Films that contain aluminium compared by density of states near the Fermi level and work function

We calculate the density of states near the Fermi level and work function of 9 films that contain aluminium with PBE in CP2K 2026.2 and collect the values in the table below. We take the crystal structures from an earlier relaxation with PBEsol.

| crystal | crystal structure | film | DOS within 0.2 eV of the Fermi level (states/eV per atom) | work function (eV) |
|---|---|---|---|---|
| AlIr(110) | CsCl type | 16.9 Å | 0.237 | 5.1 |
| Al9Cu7Ru2(10-10) | – | 7 Å, Ru at the surface | 0.434 | 4.3 |
| Al2Cu(10-10) | CdI2 type | 4.9 Å | 0.463 | 4.5 |
| Al2Pt(311) | antifluorite | 10.7 Å | 0.471 | 4.4 |
| TiNbAlC(11-20) | P-3m1 | 7.7 Å | 0.649 | 3.4 |
| TiAl(110) | – | 10 Å, Al at the surface | 0.878 | 4.2 |
| NbAl2Ni(100) | I-4m2 | 7.5 Å | 0.883 | 4.1 |
| Mg3Sc3Al2(111) | – | 10 Å, Mg at the surface | 1.006 | 4.0 |
| Sc3Zr3Al2(111) | – | 10 Å, Zr at the surface | 1.289 | 4.1 |

In most pairs of crystals, the one with the higher density of states near the Fermi level has the smaller work function. Sc3Zr3Al2(111) and TiNbAlC(11-20) go against this tendency: Sc3Zr3Al2(111) has the higher density of states near the Fermi level (1.289 states/eV per atom against 0.649 states/eV per atom), yet its work function is larger (4.1 eV against 3.4 eV). TiNbAlC(11-20) shows the smallest work function, 3.4 eV, and AlIr(110) the largest, 5.1 eV.